**Table of effective hole mass, formation energy and mean nearest-neighbour distance for crystals of space group P2_1/c**

VASP calculations with LDA gave the effective hole mass, formation energy and mean nearest-neighbour distance of the 9 crystals of space group P2_1/c in the table. These results say nothing about whether every crystal listed can be made. Some have only been proposed on paper.

```
crystal    hole mass (mₑ)  formation energy (eV/atom)  mean nearest-neighbour distance (Å)
SiSe2O6             2.708                       −1.74                                1.732
CaLa2HfO6           2.694                       −3.83                                2.137
SiS2O6              2.381                       −1.97                                1.571
SrLa2HfO6           2.021                       −3.74                                2.151
ZrHfO4              1.892                       −3.87                                2.065
Ca2ZnWO6            0.765                       −2.86                                2.003
BaSnS2              0.397                       −1.40                                2.673
PbSnS2              0.262                       −0.58                                2.631
SrSnS2              0.216                       −1.44                                2.675
```

The largest effective hole mass belongs to SiSe2O6, at 2.708 mₑ, and the smallest effective hole mass to SrSnS2, at 0.216 mₑ. Crystals with a larger mean nearest-neighbour distance tend to have a smaller effective hole mass.

Not every pair fits. Although the mean nearest-neighbour distance of CaLa2HfO6 is larger than that of Ca2ZnWO6 (2.137 Å, 2.003 Å), its effective hole mass, 2.694 mₑ, is larger than the 0.765 mₑ of Ca2ZnWO6. Averaged over the 6 crystals that contain oxygen, the effective hole mass is 2.077 mₑ, against 0.292 mₑ for the rest.